### A table of band gaps for crystals that contain lead

For 8 crystals that contain lead, the band gaps given below were calculated with LDA in FLEUR MaX-R8.1. The crystal structures had been relaxed beforehand with rVV10. The mean atomic mass requires no calculation, since the formula alone fixes it.

| crystal | structure | mean atomic mass (u) | band gap (eV) |
|---|---|---|---|
| MgPb3O4 | P4/mmm | 88.74 | 0.00 |
| Pb2Bi2Te5 | P-3m1 | 163.37 | 0.00 |
| SnPbTeSe | R3m | 133.12 | 0.20 |
| PbSe | I4/mmm | 143.09 | 0.35 |
| ZnPbTe2 | P3m1 | 131.94 | 0.42 |
| CdPbPF | P4/nmm | 92.40 | 0.55 |
| SnPb2I6 | P-3m1 | 143.83 | 1.78 |
| PbI2 | P6_3mc | 153.67 | 1.98 |

Between the mean atomic mass and the band gap of these crystals there is no clear connection. Averaged over the 3 crystals that contain tellurium, the band gap is 0.21 eV, against 0.93 eV for the rest. PbSe and SnPb2I6 have nearly the same mean atomic mass, 143.09 u and 143.83 u, but clearly different values of band gap, 0.35 eV and 1.78 eV. Band gaps calculated with LDA are usually smaller than measured ones.